Calculated work function and density of states near the Fermi level of films that contain antimony

For 14 films that contain antimony, the work function and density of states near the Fermi level come from calculations with PBE in VASP. The table collects them.

```
crystal           crystal structure                    film  work function (eV)  DOS within 0.2 eV of the Fermi level (states/eV per atom)
Cu3SbSe4(100)                 I-42m                  14.3 Å               5.014                                                      0.581
FeSb2(010)                     Pnnm                  16.3 Å               4.698                                                      0.843
Ru2SbP(100)                  Pmn2_1                   9.4 Å               4.685                                                      0.764
In2SbP(11-20)                  R-3m                   4.0 Å               4.658                                                      0.293
MnSb4(110)                        –  8 Å, Sb at the surface               4.542                                                      0.547
SnSb2(111)                        –  8 Å, Sb at the surface               4.488                                                      0.574
InNi2Sb(100)                 Pmn2_1                   5.7 Å               4.485                                                      0.683
In2Sb3(10-11)                 P-3m1                  10.7 Å               4.376                                                      0.308
Ag3Sb(100)                     Pmmn                   9.8 Å               4.359                                                      0.210
ScSb(001)                 rock salt                  11.8 Å               4.308                                                      0.179
WMoSb2(11-20)                 P-6m2                   7.1 Å               4.305                                                      0.713
SrCu2Sb2(100)                P4/nmm                   6.9 Å               4.085                                                      0.417
Ti4InSbC2(11-20)              P-6m2                   6.4 Å               3.775                                                      0.625
BaPd2BiSb(010)                 Pmm2                   7.3 Å               3.679                                                      0.818
```

The work function ranges from 3.679 eV for BaPd2BiSb(010) to 5.014 eV for Cu3SbSe4(100). Across these crystals, the density of states near the Fermi level says little about the work function.